We look at 12 crystals of four elements. The table gives their formation energy and mean nearest-neighbour distance. The values were calculated in VASP 6.6.1 with PBE.

| crystal | structure | formation energy (eV/atom) | mean nearest-neighbour distance (Å) |
|---|---|---|---|
| KYGa2Sb2 | Pmm2 | -0.3723 | 2.909 |
| Rb3KSe2Br12 | P-4m2 | -1.0133 | 2.873 |
| InNiAu2Sn | P3m1 | -0.0270 | 2.748 |
| Sc4FeCo3Rh4 | P2/m | -0.5411 | 2.589 |
| ZrHfNbN3 | P3m1 | -1.5172 | 2.238 |
| Sc6AlInN8 | P2/m | -1.4923 | 2.215 |
| YScAl2N4 | Cmmm | -1.1891 | 2.209 |
| ZrHfZn2O6 | P4/mmm | -1.9744 | 2.180 |
| ZrHfCr2N4 | P2/m | -1.1002 | 2.149 |
| Na4IrRuO6 | C2 | -1.2823 | 2.126 |
| Sr2PtWO6 | I4/m | -2.1427 | 2.098 |
| LuSc2Al3O9 | Cmmm | -2.9566 | 1.927 |

Of all the crystals, KYGa2Sb2 has the largest mean nearest-neighbour distance. It is 2.909 Å. At the other end stands LuSc2Al3O9, with 1.927 Å. There is a trend. A larger mean nearest-neighbour distance tends to go with a higher formation energy. The trend fails for ZrHfNbN3 and ZrHfCr2N4. Their mean nearest-neighbour distance values are 2.238 Å and 2.149 Å. Their formation energy values are -1.5172 eV/atom and -1.1002 eV/atom. The formation energy of ZrHfNbN3 is lower, although its mean nearest-neighbour distance is larger.